The table below lists the lattice parameter a, formation energy and minimum optical phonon frequency of 9 crystals of space group Pmm2 that contain nitrogen. All values were calculated with MACE-MPA-0 using MACE 0.3.16.

| crystal | a (Å) | formation energy (eV/atom) | min. optical phonon at Γ (cm⁻¹) |
|---|---|---|---|
| CrMo7N8 | 2.81 | -0.41 | 103.4 |
| Hf2SN | 3.14 | -1.31 | 93.1 |
| YSc6InN8 | 3.25 | -1.62 | 90.1 |
| HfTi3V2N6 | 3.03 | -1.52 | -40.0 |
| ZrHf2MoN4 | 3.20 | -1.43 | -64.4 |
| YSc6GaN8 | 3.21 | -1.64 | -119.2 |
| Ti3V2MoN6 | 2.97 | -1.27 | -127.2 |
| YSc6AlN8 | 3.19 | -1.76 | -197.9 |
| ZrHfGe2N4 | 3.12 | -0.42 | -205.3 |

The formation energy and the lattice parameter a are broadly related in the opposite sense, a higher formation energy usually going with a smaller lattice parameter a. An exception is provided by Hf2SN and HfTi3V2N6. The formation energy is higher for Hf2SN, at -1.31 eV/atom compared with -1.52 eV/atom, yet the lattice parameter a of Hf2SN is larger, at 3.14 Å compared with 3.03 Å. Among the crystals listed, YSc6InN8 has the largest lattice parameter a, at 3.25 Å, whereas the smallest lattice parameter a, 2.81 Å, belongs to CrMo7N8. Imaginary frequencies are given in the table with a negative sign. Their presence shows that the structure, as given, is not stable.